Values of distance to the site's neighbours and change in volume per atom are given for 9 cadmium-doped crystals. All were calculated with r2SCAN+rVV10 in VASP.

| crystal | crystal structure | defect | mean distance to neighbours (Å) | change in volume (%) |
|---|---|---|---|---|
| LiAlO2 | R-3m | Cd-doped, cell of 64 atoms | 2.29 | 5.07 |
| CrCl3 | R-3 | Cd-doped, cell of 32 atoms | 2.58 | 2.06 |
| ZrS2 | CdI2 type | Cd-doped, cell of 27 atoms | 2.69 | -2.75 |
| SnSe2 | CdI2 type | Cd-doped, cell of 27 atoms | 2.78 | -1.77 |
| BiSb3Se6 | R3m | Cd-doped, cell of 30 atoms | 2.88 | -1.67 |
| SiTe2 | CdI2 type | Cd-doped, cell of 27 atoms | 2.90 | 1.40 |
| Li3Sb | P6_3/mmc | Cd-doped, cell of 24 atoms | 2.97 | 0.89 |
| Mg2Mn2N | Cmmm | Cd-doped, cell of 30 atoms | 2.97 | 0.67 |
| Li5In4 | P-3m1 | Cd-doped, cell of 36 atoms | 3.09 | -0.30 |

No clear relation between change in volume per atom and distance to the site's neighbours is seen in this table. The 3 crystals that contain lithium have a mean change in volume per atom of 1.89 %, the remaining ones a mean of -0.34 %.